For 9 crystals of two elements, the table gives the longitudinal speed of sound, density, mean nearest-neighbour distance and shear modulus, all calculated in CP2K 2026.2 at the PBE+D3 level.

\begin{tabular}{lrrrr}
\hline
crystal & longitudinal speed of sound (km/s) & density (g/cm³) & mean nearest-neighbour distance (Å) & shear modulus (GPa) \\
\hline
Ag2S (Pn-3m) & 3.19 & 5.22 & 2.3394 & 0.8 \\
Ba2S3 (I4\_1md) & 3.59 & 4.18 & 2.7174 & 14.3 \\
P2Se3 (R-3m) & 3.91 & 4.69 & 2.5730 & 24.9 \\
CdSe (rock salt) & 4.07 & 6.90 & 2.8449 & 33.6 \\
CdS (rock salt) & 4.76 & 5.89 & 2.7305 & 39.3 \\
ZnO (P4\_2/mnm) & 5.50 & 5.26 & 1.9641 & 28.6 \\
ZnO (wurtzite) & 5.71 & 5.49 & 1.9979 & 37.6 \\
GaN (rock salt) & 7.61 & 7.20 & 2.1297 & 149.9 \\
SiC (wurtzite) & 12.17 & 3.21 & 1.8854 & 193.0 \\
\hline
\end{tabular}

On the whole, a higher shear modulus goes along with a higher longitudinal speed of sound in this table. Compare CdSe with ZnO (P4_2/mnm). Although the shear modulus of CdSe is higher (33.6 GPa against 28.6 GPa), its longitudinal speed of sound is lower, at 4.07 km/s against 5.50 km/s. The longitudinal speed of sound ranges from 3.19 km/s for Ag2S up to 12.17 km/s for SiC.